The table below lists the maximum atomic spin moment, distance to the site's neighbours and change in volume per atom of 7 point defects in crystals that contain sulfur, calculated with PBEsol in VASP.

| crystal | crystal structure | defect | max. spin moment of an atom (μB) | mean distance to neighbours (Å) | change in volume (%) |
|---|---|---|---|---|---|
| ZnS | P6_3mc | 6.25% Sb | 0.22 | 2.67 | 3.2 |
| ZnAlGaS4 | I-4 | Bi-doped, cell of 35 atoms | 0.27 | 2.74 | 4.6 |
| Li3NbS4 | P-43m | 25% As | 0.29 | 2.68 | 1.9 |
| Ti2CS | P6_3/mmc | Co-doped, cell of 32 atoms | 0.98 | 1.98 | -0.2 |
| CrCuS2 | R3m | Te-doped, cell of 28 atoms | 2.84 | 2.52 | 2.8 |
| Li2FeP2S6 | P312 | 5.56% Te | 3.27 | 2.42 | 3.0 |
| Cs2Mn3S4 | Ibam | 16.7% Fe | 4.18 | 2.31 | -4.0 |

On the whole, the larger the change in volume per atom, the larger the distance to the site's neighbours. Compare Li2FeP2S6 with 5.56% Te and Li3NbS4 with 25% As. The change in volume per atom of Li2FeP2S6 with 5.56% Te (3.0 %) is larger than that of Li3NbS4 with 25% As (1.9 %), but the distance to the site's neighbours of Li2FeP2S6 with 5.56% Te (2.42 Å) is smaller than that of Li3NbS4 with 25% As (2.68 Å).